Data set: change in volume per atom and distance to the site's neighbours of lead-doped crystals

This data set contains 14 lead-doped crystals. For each, MACE with MACE-MPA-0 provides the calculated change in volume per atom and distance to the site's neighbours.

```
crystal      crystal structure                      defect  change in volume (%)  mean distance to neighbours (Å)
GaBN2                     P3m1  Pb-doped, cell of 48 atoms                 2.430                            2.134
AlBN2                   Pmc2_1  Pb-doped, cell of 32 atoms                 4.821                            2.142
AlGaO3                     R32  Pb-doped, cell of 40 atoms                 4.418                            2.194
ScGaIn2O6                   R3  Pb-doped, cell of 40 atoms                 3.022                            2.234
ScZnInO4                   R3m  Pb-doped, cell of 28 atoms                 3.691                            2.266
TiTaNbC3                  P3m1  Pb-doped, cell of 24 atoms                 2.779                            2.341
YAlIn2N4                    Pm  Pb-doped, cell of 32 atoms                 0.516                            2.403
Al3Ga3AsP5                  P1  Pb-doped, cell of 36 atoms                 2.042                            2.655
Al3Ga2As5                  R3m  Pb-doped, cell of 30 atoms                 2.016                            2.720
CdAg2SnSeS3                 Cm  Pb-doped, cell of 32 atoms                 2.394                            2.869
GaSb               zinc blende  Pb-doped, cell of 54 atoms                 1.111                            2.908
CdAs2                   I4_122  Pb-doped, cell of 24 atoms                 1.945                            2.926
Al3Pt2                   P-3m1  Pb-doped, cell of 45 atoms                 1.634                            2.949
Ti2SnC                P6_3/mmc  Pb-doped, cell of 32 atoms                 0.522                            3.087
```

In most cases, a crystal whose change in volume per atom is larger has a smaller distance to the site's neighbours. Pb-doped CdAs2 and Pb-doped YAlIn2N4 run against this tendency: Pb-doped CdAs2 has the larger change in volume per atom (1.945 % against 0.516 %), yet its distance to the site's neighbours is larger (2.926 Å against 2.403 Å). With changes in volume per atom of 0.516 % and 0.522 %, Pb-doped YAlIn2N4 and Pb-doped Ti2SnC are almost alike in this respect. Their distances to the site's neighbours, 2.403 Å and 3.087 Å, are not.